We calculated the elastic constant C11, elastic constant C12, volume per atom and Poisson's ratio of 9 crystals that contain indium. The method was PET-OMat-S+D3(BJ), and the runs were done in UPET 0.3.1.

| crystal | C11 (GPa) | C12 (GPa) | volume per atom (Å³) | Poisson's ratio |
|---|---|---|---|---|
| GaIn3Te2S2 (P3m1) | 63.8 | 21.42 | 29.35 | 0.285 |
| InHO2 (Pa-3) | 239.5 | 115.70 | 9.63 | 0.320 |
| Al2GaInN4 (P4/mmm) | 427.9 | 44.80 | 9.87 | 0.216 |
| InP (wurtzite) | 107.6 | 48.29 | 25.56 | 0.290 |
| In2Se2S (P-3m1) | 95.4 | 35.67 | 24.39 | 0.299 |
| Ga2InP3 (P6_3mc) | 130.0 | 52.66 | 21.95 | 0.273 |
| AlInAsP (P3m1) | 110.9 | 50.22 | 24.08 | 0.296 |
| Ga5InAs6 (P3m1) | 110.5 | 44.87 | 23.87 | 0.270 |
| ZnAlInSe4 (I-4) | 58.7 | 36.14 | 24.96 | 0.263 |

In the table, GaIn3Te2S2 has the largest volume per atom. That value is 29.35 Å³. At the other end sits InHO2, with 9.63 Å³. The elastic constant C11 and the volume per atom tend to go opposite ways. A higher elastic constant C11 usually comes with a smaller volume per atom. There can be exceptions. Compare GaIn3Te2S2 with ZnAlInSe4. The elastic constant C11 is 63.8 GPa for GaIn3Te2S2 and 58.7 GPa for ZnAlInSe4. The volume per atom is 29.35 Å³ for GaIn3Te2S2 and 24.96 Å³ for ZnAlInSe4. So here the trend breaks, since the volume per atom of GaIn3Te2S2 is larger.